Results for films with (010) faces: minimum direct gap and ionisation energy

For this report I calculated the minimum direct gap and ionisation energy of 8 films with (010) faces with PBEsol, using Quantum ESPRESSO, and the results are collected in the table.

\begin{tabular}{lrrrr}
\hline
crystal & crystal structure & film & minimum direct gap (eV) & ionisation energy (eV) \\
\hline
AlGa3As3P(010) & Cm & 7.9 Å & 1.462 & 5.2 \\
Mg3Zn2O5(010) & Immm & 4.2 Å & 2.385 & 5.2 \\
Li5AlO4(010) & Pmmn & 6.4 Å & 3.179 & 4.9 \\
LiBeBO3(010) & P-1 & 11.9 Å & 4.772 & 6.1 \\
MgZn2O3(010) & Imm2 & 14.5 Å & 1.632 & 6.2 \\
BaCSNCl(010) & P2\_1/m & 11.4 Å & 3.944 & 5.6 \\
Ga2InAsP2(010) & Cm & 6.0 Å & 0.867 & 5.2 \\
Mg2ZnO3(010) & Immm & 4.2 Å & 2.376 & 5.1 \\
\hline
\end{tabular}

Of all the crystals in the table, MgZn2O3(010) has the highest ionisation energy (6.2 eV) and Li5AlO4(010) the lowest (4.9 eV). The ionisation energy and the minimum direct gap do not seem to be related in any clear way here.